The work function, surface energy, density of states near the Fermi level and mean nearest-neighbour distance of 8 films with (100) faces were calculated with PBEsol in GPAW and are tabulated below.

| crystal | crystal structure | film | work function (eV) | surface energy (J/m²) | DOS within 0.2 eV of the Fermi level (states/eV per atom) | mean nearest-neighbour distance (Å) |
|---|---|---|---|---|---|---|
| CuAu(100) | Pmmn | 4.2 Å | 4.9 | 1.487 | 0.344 | 2.55 |
| Pt2SiGe(100) | Pmma | 9.8 Å | 4.8 | 0.791 | 0.192 | 2.45 |
| LuOs2Si2(100) | I4/mmm | 6.2 Å | 4.6 | 2.662 | 0.767 | 2.49 |
| WMoN2(100) | Imm2 | 8.5 Å | 4.5 | 2.176 | 0.565 | 2.11 |
| CaMnFeAs2(100) | I-4m2 | 3.8 Å | 4.4 | 1.196 | 0.709 | 2.45 |
| NbWSi4(100) | Cmmm | 6.9 Å | 4.3 | 2.413 | 0.802 | 2.57 |
| Hf2Al3(100) | Fdd2 | 7.1 Å | 4.0 | 1.951 | 0.839 | 2.72 |
| Ti2SeS(100) | Imm2 | 8.2 Å | 3.8 | 1.657 | 0.845 | 2.46 |

In most cases the work function is smaller where the density of states near the Fermi level is higher. Although the density of states near the Fermi level of CuAu(100) is higher than that of Pt2SiGe(100) (0.344 states/eV per atom against 0.192 states/eV per atom), its work function is larger (4.9 eV against 4.8 eV). The largest work function, 4.9 eV, belongs to CuAu(100), the smallest, 3.8 eV, to Ti2SeS(100).